Formation energy, mean nearest-neighbour distance and maximum zone-centre phonon frequency without LO shift computed for crystals of space group Cc that contain oxygen

Table 1 gives calculated values of formation energy, mean nearest-neighbour distance and maximum zone-centre phonon frequency without LO shift for 6 crystals of space group Cc that contain oxygen. The calculations used SevenNet-l3i5 and were run in SevenNet 0.13.0. The mean atomic mass is included for reference. It is obtained from the formula rather than computed.

| crystal | formation energy (eV/atom) | mean nearest-neighbour distance (Å) | max. phonon at Γ, no LO shift (cm⁻¹) | mean atomic mass (u) |
|---|---|---|---|---|
| NbBiO5 | -1.5860 | 1.9835 | 861.38 | 55 |
| NbSbO5 | -1.9048 | 1.9363 | 888.51 | 42 |
| NbAsO5 | -1.7311 | 1.8135 | 903.75 | 35 |
| GeCO4 | -1.2266 | 1.4557 | 1122.67 | 25 |
| TiRuO3 | -1.8930 | 1.9706 | 606.73 | 39 |
| SiGeP2O | -0.5903 | 1.9289 | 746.59 | 36 |

- GeCO4 shows the highest maximum zone-centre phonon frequency without LO shift in the table, with 1122.67 cm⁻¹. TiRuO3 lies at the other end, with 606.73 cm⁻¹.
- Crystals with a higher maximum zone-centre phonon frequency without LO shift tend to have a smaller mean nearest-neighbour distance.
- The trend does not hold for NbBiO5 relative to TiRuO3. The maximum zone-centre phonon frequency without LO shift is higher for NbBiO5 (861.38 cm⁻¹) than for TiRuO3 (606.73 cm⁻¹). The mean nearest-neighbour distance of NbBiO5 (1.9835 Å) is nonetheless larger than that of TiRuO3 (1.9706 Å).
- A single element is replaced by the next one down its group in the series NbAsO5 903.75 cm⁻¹, NbSbO5 888.51 cm⁻¹, NbBiO5 861.38 cm⁻¹. Each replacement lowers the maximum zone-centre phonon frequency without LO shift.